These are my PET-OMAD-S results from UPET for 7 crystals of space group C2/m, listing the shear modulus and maximum zone-centre phonon frequency without LO shift of each.

<table>
<tr><th>crystal</th><th>shear modulus (GPa)</th><th>max. phonon at Γ, no LO shift (cm⁻¹)</th></tr>
<tr><td>Sc4AlN5</td><td>156.3</td><td>663</td></tr>
<tr><td>Sc4GaN5</td><td>137.7</td><td>626</td></tr>
<tr><td>Sc4InN5</td><td>130.3</td><td>596</td></tr>
<tr><td>AlGaSbAs</td><td>31.4</td><td>202</td></tr>
<tr><td>Hf4InAg</td><td>29.4</td><td>167</td></tr>
<tr><td>LiTa2AgTe6</td><td>25.2</td><td>437</td></tr>
<tr><td>ZrPtSn2S8</td><td>23.4</td><td>322</td></tr>
</table>

The shear modulus ranges from 23.4 GPa for ZrPtSn2S8 up to 156.3 GPa for Sc4AlN5. The maximum zone-centre phonon frequency without LO shift and the shear modulus follow each other fairly well: a higher maximum zone-centre phonon frequency without LO shift mostly means a higher shear modulus, with some exceptions. I'd point to LiTa2AgTe6 and AlGaSbAs as one exception. The maximum zone-centre phonon frequency without LO shift is 437 cm⁻¹ for LiTa2AgTe6 and 202 cm⁻¹ for AlGaSbAs, while the shear modulus is 25.2 GPa for LiTa2AgTe6 and 31.4 GPa for AlGaSbAs, so the shear modulus of LiTa2AgTe6 is lower despite its higher maximum zone-centre phonon frequency without LO shift. Another exception is ZrPtSn2S8: its maximum zone-centre phonon frequency without LO shift is higher than that of Hf4InAg (322 cm⁻¹ against 167 cm⁻¹), yet its shear modulus is lower (23.4 GPa against 29.4 GPa).